For 10 crystals that contain gallium, we calculated the volume per atom and density with PBE+D3(BJ) in VASP 6.6.1, and the results are collected in the table below.

```
crystal,structure,volume per atom (Å³),density (g/cm³)
MnGa2S4,R3m,19.9,3.849
Al3Ga3P2N4,Amm2,14.0,4.039
GaBPN,R3m,11.7,4.435
AlGa3Te2SeS,P3m1,26.5,4.715
Ga3InSe3S,P3m1,24.8,4.972
Al3GaAg4Se4O4,R3m,16.8,5.949
GaGeSnSb3Se8,Pm,24.1,6.185
GaSb3Te6,Cm,30.5,6.540
Ga2Hg2TeSe3,P3m1,25.4,7.383
GaIn5Bi5As,Pmm2,27.9,8.740
```

- Crystals with a larger volume per atom tend to have a higher density as well.
- For AlGa3Te2SeS and GaGeSnSb3Se8, the trend does not hold: the volume per atom is 26.5 Å³ for AlGa3Te2SeS and 24.1 Å³ for GaGeSnSb3Se8, whereas the density is 4.715 g/cm³ and 6.185 g/cm³, respectively, so the density of AlGa3Te2SeS is lower.
- Throughout, density is obtained by dividing the mean atomic mass (in u) by the volume per atom (in Å³) and multiplying by 1.6605, which yields g/cm³.
- Separating the 3 crystals that contain tellurium from the rest gives mean volumes per atom of 27.5 Å³ and 19.9 Å³, respectively.